# Volume per atom and Fermi velocity of crystals of space group P4/mmm from calculation

The volume per atom and Fermi velocity in this table belong to 9 crystals of space group P4/mmm and result from calculations with r2SCAN in VASP. Unlike the other columns, the mean atomic mass comes from the chemical formula, not from a calculation.

```
crystal,volume per atom (Å³),mean atomic mass (u),mean Fermi velocity (×10⁵ m/s)
Ga2SbP,20.465,73,8.293
TiAlPt2,14.788,116,3.671
Al2CoNi,11.483,43,3.982
AlCuMo2,14.421,71,6.124
InPbTe2,32.849,144,5.791
TaWGe2,17.335,128,5.197
Ga2NiPt,13.418,98,6.877
VO2F,12.497,25,2.663
LaNbC2,14.958,64,4.814
```

Sort the table by mean atomic mass, and the volume per atom mostly increases along with it. The tendency breaks for Ga2NiPt and LaNbC2. With 98 u against 64 u, the mean atomic mass of Ga2NiPt is higher, yet its volume per atom (13.418 Å³) is smaller than that of LaNbC2 (14.958 Å³). The volume per atom is largest for InPbTe2, at 32.849 Å³, and smallest for Al2CoNi, at 11.483 Å³.